Listed below are 11 crystals that contain germanium with their volume per atom, Poisson's ratio and maximum zone-centre phonon frequency without LO shift, all calculated with PBEsol in VASP 6.6.1.

```
crystal,structure,volume per atom (Å³),Poisson's ratio,"max. phonon at Γ, no LO shift (cm⁻¹)"
TaWGe4,P4/mmm,15.38,0.1910,255.26
SiGe,I2_12_12_1,21.29,0.2182,471.87
SiGe2C,P-4m2,16.28,0.2219,569.12
Si9Ge,Imm2,20.30,0.2274,502.24
AlGeP,P3m1,21.30,0.2542,432.02
LaGe3,Cu3Au type,20.98,0.2544,186.95
Fe3GeC,Pm-3m,10.08,0.2624,724.79
HfSi2GeO8,C2/m,9.34,0.2644,862.07
TlGeI3,cubic perovskite,37.56,0.2762,92.81
Ge5SnN8,I-4,11.86,0.2863,837.76
CdGeAs2,I-42d,25.07,0.2960,258.23
```

Values of maximum zone-centre phonon frequency without LO shift range from 92.81 cm⁻¹ for TlGeI3 up to 862.07 cm⁻¹ for HfSi2GeO8. Crystals with a larger volume per atom mostly have a lower maximum zone-centre phonon frequency without LO shift, though there are exceptions. For SiGe (volume per atom 21.29 Å³, maximum zone-centre phonon frequency without LO shift 471.87 cm⁻¹) and TaWGe4 (volume per atom 15.38 Å³, maximum zone-centre phonon frequency without LO shift 255.26 cm⁻¹), the tendency fails: the larger volume per atom belongs to SiGe, yet its maximum zone-centre phonon frequency without LO shift is higher.